We calculated the density, formation energy and mean nearest-neighbour distance of 7 crystals that contain zinc. The calculations used PET-OMat-S and were run in UPET. The calculations do not give the mean atomic mass. It is derived from the formula of each crystal.

```
crystal      structure  density (g/cm³)  formation energy (eV/atom)  mean atomic mass (u)  mean nearest-neighbour distance (Å)
YZnPb             Imma              8.2                     -0.2560                   120                                2.994
Zn6AgAu           R-3m              9.3                     -0.0425                    87                                2.706
Zn2CdHg2Te5       Imm2              6.3                     -0.3333                   128                                2.782
MnZn         CsCl type              7.3                      0.0406                    60                                2.605
ZnHg3Te4         P-43m              7.0                     -0.2301                   147                                2.770
Mg2Zn            P-62m              3.2                     -0.0149                    38                                2.966
ZnHgPb6Te8        P2/m              7.6                     -0.3280                   158                                2.958
```

Crystals with a higher mean atomic mass mostly have a lower formation energy. An exception to the trend: MnZn has a higher mean atomic mass than Mg2Zn (60 u against 38 u), but a higher formation energy (0.0406 eV/atom against -0.0149 eV/atom). The formation energy is highest for MnZn (0.0406 eV/atom) and lowest for Zn2CdHg2Te5 (-0.3333 eV/atom). The 3 crystals that contain tellurium have a mean formation energy of -0.2971 eV/atom. The others have a mean of -0.0682 eV/atom.